# Table of maximum atomic spin moment, lattice parameter c and formation energy for crystals of space group R-3 that contain oxygen

The 11 crystals of space group R-3 that contain oxygen in the table are listed with their maximum atomic spin moment, lattice parameter c and formation energy. These were obtained from calculations with r2SCAN in the unnamed plane-wave code.

| crystal | max. spin moment of an atom (μB) | c (Å) | formation energy (eV/atom) |
|---|---|---|---|
| CaLa2MnO6 | 2.6 | 13.49 | −3.181 |
| La2MnGaO6 | 3.5 | 13.37 | −2.952 |
| La2MnCoO6 | 2.8 | 13.19 | −2.807 |
| La2MnCdO6 | 2.6 | 13.41 | −2.780 |
| La2InFeO6 | 4.1 | 13.70 | −2.741 |
| Ba2LaRuO6 | 1.6 | 14.68 | −2.654 |
| Sr2LaRuO6 | 1.6 | 14.09 | −2.625 |
| Ca2LaRuO6 | 1.6 | 13.90 | −2.619 |
| ZrCoO3 | 2.6 | 13.98 | −2.581 |
| TiCoO3 | 2.5 | 13.83 | −2.475 |
| NiMoO3 | 1.5 | 14.88 | −1.634 |

- A larger lattice parameter c generally goes with a smaller maximum atomic spin moment.
- Compare La2InFeO6 with La2MnCoO6: the lattice parameter c is 13.70 Å and 13.19 Å, so La2InFeO6 has the larger lattice parameter c. The maximum atomic spin moment of La2InFeO6 (4.1 μB) is nevertheless larger than that of La2MnCoO6 (2.8 μB).
- Highest value of maximum atomic spin moment: La2InFeO6, 4.1 μB. Lowest value: NiMoO3, 1.5 μB.